Table of band gap, Fermi velocity and mean nearest-neighbour distance for crystals that contain lithium

The band gap, Fermi velocity and mean nearest-neighbour distance of 7 crystals that contain lithium follow. They were calculated with Quantum ESPRESSO, using LDA.

| crystal | structure | band gap (eV) | mean Fermi velocity (×10⁵ m/s) | mean nearest-neighbour distance (Å) |
|---|---|---|---|---|
| LiAl3 | Cu3Au type | 0.0 | 11.634 | 2.801 |
| LiMgSb | half-Heusler | 0.0 | 5.881 | 2.695 |
| Li2ScTa | Pmm2 | 0.0 | 3.342 | 2.701 |
| LiAu | CsCl type | 0.0 | 11.268 | 2.605 |
| Li3Cd | Fm-3m | 0.0 | 7.818 | 2.779 |
| LiAg2Ge | Heusler | 0.0 | 10.654 | 2.693 |
| Li3Zn | Fm-3m | 0.0 | 7.509 | 2.676 |

Of all entries, LiAl3 has the largest mean nearest-neighbour distance: 2.801 Å. At the other end is LiAu, with 2.605 Å. In this table the mean nearest-neighbour distance and the Fermi velocity show no clear relation.